I ran r2SCAN+rVV10 calculations in VASP 6.6.1 for 7 point defects in crystals that contain sulfur and collected their outward shift of the neighbours and maximum shift of a host atom in the table below.

```
crystal,crystal structure,defect,mean outward shift of neighbours (Å),max. shift of a host atom (Å)
WTeS,P-6m2,"W vacancy (next to 6 S), cell of 35 atoms",0.198,0.235
PtSeS,P3m1,"Se-on-Pt antisite (next to 6 S), cell of 36 atoms",0.138,0.154
ZrHf2Se4S2,P3m1,"Se vacancy (site 4 of 4), cell of 35 atoms",0.057,0.057
Nb2WMoS8,Pmm2,"Nb vacancy (site 2 of 2), cell of 23 atoms",0.035,0.076
NbW2SnS8,P-6m2,"Sn-on-S antisite (site 1 of 4), cell of 36 atoms",0.041,0.406
TaWSe2S2,P3m1,"Ta vacancy, cell of 23 atoms",0.043,0.163
TiMo3Se4S4,Pmm2,"Se vacancy (next to 1 Mo and 2 Ti), cell of 23 atoms",0.197,0.380
```

Knowing the outward shift of the neighbours of a crystal in this set tells me little about its maximum shift of a host atom. The maximum shift of a host atom ranges from 0.057 Å for the Se vacancy in ZrHf2Se4S2 to 0.406 Å for the Sn-on-S antisite in NbW2SnS8. The outward shift of the neighbours of the W vacancy in WTeS, 0.198 Å, is close to that of the Se vacancy in TiMo3Se4S4, 0.197 Å. Their maximum shifts of a host atom are not close: 0.235 Å for the W vacancy in WTeS and 0.380 Å for the Se vacancy in TiMo3Se4S4.